**Calculated Young's modulus, mean nearest-neighbour distance and elastic constant C12 of crystals of three elements**

The table below lists the Young's modulus, mean nearest-neighbour distance and elastic constant C12 of 15 crystals of three elements, calculated with SevenNet-l3i5 in SevenNet.

```
crystal                    Young's modulus (GPa)  mean nearest-neighbour distance (Å)  C12 (GPa)
CuAgCl2 (P4/mmm)                           19.94                                2.698      46.85
NaLiSe (half-Heusler)                      31.41                                2.810      14.78
Li5Br4Cl (I4/mmm)                          39.95                                2.648      14.13
Cu6SnSb (P4/mmm)                           54.14                                2.731      97.62
Ca3AuN (Pm-3m)                             71.81                                2.623      29.87
Fe2SbP (P-6m2)                             91.36                                2.418     146.57
Ir3Sn2S2 (R-3m)                            94.92                                2.481     101.72
CaFeH3 (cubic perovskite)                  97.95                                1.908      87.14
GaFe6Sn (P-6m2)                           117.89                                2.526     112.74
W3SnC (Pm-3m)                             152.87                                2.298     172.76
NbPbO3 (cubic perovskite)                 165.02                                2.229      96.94
Co4Ni2Rh (R3m)                            217.36                                2.471     169.32
NbSi7C8 (P3m1)                            261.48                                1.910     139.56
HfWN2 (P-6m2)                             280.58                                2.249     318.87
Ta5WN6 (P-31m)                            392.02                                2.230     278.28
```

- The mean nearest-neighbour distance ranges from 1.908 Å for CaFeH3 to 2.810 Å for NaLiSe.
- The mean nearest-neighbour distance and the Young's modulus broadly move in opposite directions. Crystals with a larger mean nearest-neighbour distance mostly have a lower Young's modulus.
- This does not hold for Co4Ni2Rh and CaFeH3. Although the mean nearest-neighbour distance of Co4Ni2Rh is larger (2.471 Å compared with 1.908 Å), its Young's modulus is higher (217.36 GPa compared with 97.95 GPa).
- NbPbO3 and Ta5WN6 have nearly the same mean nearest-neighbour distance (2.229 Å and 2.230 Å), but clearly different Young's moduli (165.02 GPa and 392.02 GPa).